**Table of Young's modulus, formation energy and elastic constant C11 for crystals of two elements**

Here we look at 7 crystals of two elements. The table shows their Young's modulus, formation energy and elastic constant C11. We calculated these values with rSCAN, using VASP.

| crystal | Young's modulus (GPa) | formation energy (eV/atom) | C11 (GPa) |
|---|---|---|---|
| SiGe (zinc blende) | 152.58 | 0.0249 | 149.01 |
| Si2Ge (I4_1/amd) | 158.30 | 0.0203 | 186.00 |
| SnC (zinc blende) | 231.80 | 0.6996 | 214.83 |
| InN (wurtzite) | 158.13 | −0.1246 | 231.41 |
| SnO2 (rutile) | 260.46 | −1.9717 | 263.32 |
| MgO (rock salt) | 330.94 | −3.0608 | 325.19 |
| TiN (rock salt) | 495.33 | −1.9780 | 643.37 |

The formation energy is highest for SnC. Its value is 0.6996 eV/atom. The formation energy is lowest for MgO. Its value is −3.0608 eV/atom. The elastic constant C11 and the formation energy tend to move in opposite directions. Where the elastic constant C11 is higher, the formation energy is usually lower. A few crystals may not follow this. Not every crystal follows this trend. Compare SnC with SiGe. SnC has the higher elastic constant C11 of the two, 214.83 GPa against 149.01 GPa. Yet its formation energy is higher, 0.6996 eV/atom against 0.0249 eV/atom.